Using CP2K with rev-vdW-DF2, we calculated the minimum direct gaps of 12 crystals of four elements, and the results are collected in the table. Structures used here were relaxed beforehand with PBE+D3(BJ). Only the formula is needed for the mean atomic mass, so it is not a result of the calculations.

<table>
<tr><th>crystal</th><th>structure</th><th>mean atomic mass (u)</th><th>minimum direct gap (eV)</th></tr>
<tr><td>Bi3SbTe3Se3</td><td>R3m</td><td>137</td><td>0.171</td></tr>
<tr><td>BiSb3Te3Se3</td><td>R3m</td><td>119</td><td>0.273</td></tr>
<tr><td>ScSb3Te3Se3</td><td>R3m</td><td>103</td><td>0.342</td></tr>
<tr><td>WMoSe3S</td><td>P3m1</td><td>91</td><td>1.010</td></tr>
<tr><td>W3MoSe4S4</td><td>P-6m2</td><td>91</td><td>0.964</td></tr>
<tr><td>WMoSe2S2</td><td>P-6m2</td><td>84</td><td>0.665</td></tr>
<tr><td>Cu2WSe2S2</td><td>Fmm2</td><td>76</td><td>1.358</td></tr>
<tr><td>Mo4TeSeS6</td><td>P3m1</td><td>65</td><td>0.958</td></tr>
<tr><td>WMo3SeS7</td><td>P3m1</td><td>65</td><td>1.220</td></tr>
<tr><td>Sc2PBrCl2</td><td>P2/m</td><td>45</td><td>1.378</td></tr>
<tr><td>Al2PBrCl2</td><td>P2/m</td><td>39</td><td>1.925</td></tr>
<tr><td>AlIn2B3N6</td><td>P-6</td><td>31</td><td>2.018</td></tr>
</table>

At 2.018 eV, the minimum direct gap of AlIn2B3N6 is the largest listed. Bi3SbTe3Se3 sits at the other end with 0.171 eV. As a rule, though not always, the entries with a larger minimum direct gap show a lower mean atomic mass. For WMoSe3S (minimum direct gap 1.010 eV, mean atomic mass 91 u) and Mo4TeSeS6 (minimum direct gap 0.958 eV, mean atomic mass 65 u), the tendency fails: the larger minimum direct gap belongs to WMoSe3S, yet its mean atomic mass is higher. Crystals that contain antimony, 3 in all, reach a mean minimum direct gap of 0.262 eV. The remaining ones come to 1.277 eV.